**Density of states near the Fermi level, work function and surface energy for a set of films with (100) faces**

The table lists the density of states near the Fermi level, work function and surface energy of 7 films with (100) faces, calculated with PBE in GPAW.

| crystal | crystal structure | film | DOS within 0.2 eV of the Fermi level (states/eV per atom) | work function (eV) | surface energy (J/m²) |
|---|---|---|---|---|---|
| Ag3Pd(100) | Pnnm | 5.0 Å | 0.353 | 4.5 | 0.864 |
| AgAu5(100) | C2/m | 21.5 Å | 0.307 | 5.1 | 0.669 |
| Al2Cd(100) | I4/mmm | 9.1 Å | 0.377 | 3.9 | 0.645 |
| Ga3Co(100) | P4_2/mnm | 12.5 Å | 0.539 | 4.5 | 1.459 |
| CoMo2S4(100) | C2/m | 11.3 Å | 0.618 | 3.8 | 2.271 |
| CoB(100) | Pnma | 5.2 Å | 0.850 | 4.3 | 3.002 |
| PtIr(100) | C2/m | 4.5 Å | 1.676 | 5.5 | 1.882 |

As a rule, though with exceptions, the crystals with a higher surface energy also have a higher density of states near the Fermi level. The tendency does not hold for Ag3Pd(100) and Al2Cd(100). Although Ag3Pd(100) has the higher surface energy, 0.864 J/m² compared with 0.645 J/m², its density of states near the Fermi level of 0.353 states/eV per atom is lower than the 0.377 states/eV per atom of Al2Cd(100). Of the crystals listed, PtIr(100) has the highest density of states near the Fermi level (1.676 states/eV per atom) and AgAu5(100) the lowest density of states near the Fermi level (0.307 states/eV per atom).